# Table of maximum zone-centre phonon frequency without LO shift, bulk modulus, Young's modulus and minimum optical phonon frequency for crystals of three elements

We look at 7 crystals of three elements. The table gives their maximum zone-centre phonon frequency without LO shift, bulk modulus, Young's modulus and minimum optical phonon frequency. The values were calculated in MACE with MACE-MPA-0.

\begin{tabular}{lrrrr}
\hline
crystal & max. phonon at Γ, no LO shift (cm⁻¹) & bulk modulus (GPa) & Young's modulus (GPa) & min. optical phonon at Γ (cm⁻¹) \\
\hline
Co6PbSb (P4/mmm) & 200 & 162 & 149.1 & 50 \\
CrAl2N3 (Pmmn) & 655 & 173 & 271.0 & 110 \\
TaNiSi (half-Heusler) & 308 & 233 & 219.8 & 190 \\
CdPb3Te4 (R-3m) & 129 & 40 & 40.1 & 29 \\
TiVSi2 (Pmmm) & 370 & 151 & 154.1 & 115 \\
TiTaGe (I4/mmm) & 247 & 153 & 118.4 & 108 \\
FeCoB (Ima2) & 510 & 239 & 372.9 & 149 \\
\hline
\end{tabular}

FeCoB has the highest Young's modulus in the table, 372.9 GPa. The lowest Young's modulus belongs to CdPb3Te4, with 40.1 GPa. Crystals with a higher maximum zone-centre phonon frequency without LO shift mostly have a higher Young's modulus as well. CrAl2N3 has a higher maximum zone-centre phonon frequency without LO shift than FeCoB (655 cm⁻¹ against 510 cm⁻¹). Yet its Young's modulus is lower: 271.0 GPa against 372.9 GPa.